**Elastic constant C12 and c-axis phonon-limited hole mobility at 300 K, crystals that contain hydrogen**

The table lists elastic constant C12 and c-axis phonon-limited hole mobility at 300 K for 6 crystals that contain hydrogen, calculated with PBEsol in Quantum ESPRESSO 7.5. The mobility also draws on other calculations: HSE06 bands from VASP, and GGA electron–phonon couplings from Quantum ESPRESSO.

| crystal | structure | C12 (GPa) | c-axis phonon-limited hole mobility at 300 K (cm²/(V s)) |
|---|---|---|---|
| BaAlGeH | P3m1 | 30.1 | 83.9 |
| CaAlSiH | P3m1 | 52.0 | 240.9 |
| BaGaGeH | P3m1 | 23.6 | 133.7 |
| SrAlGeH | P3m1 | 38.1 | 160.6 |
| YHSe | P-6m2 | 51.0 | 159.4 |
| BaAlSiH | P3m1 | 33.3 | 69.0 |

On the whole, elastic constant C12 follows c-axis phonon-limited hole mobility at 300 K: the higher the c-axis phonon-limited hole mobility at 300 K, the higher the elastic constant C12, with exceptions. BaGaGeH and BaAlSiH go against this: BaGaGeH has the higher c-axis phonon-limited hole mobility at 300 K (133.7 cm²/(V s) against 69.0 cm²/(V s)) but the lower elastic constant C12 (23.6 GPa against 33.3 GPa).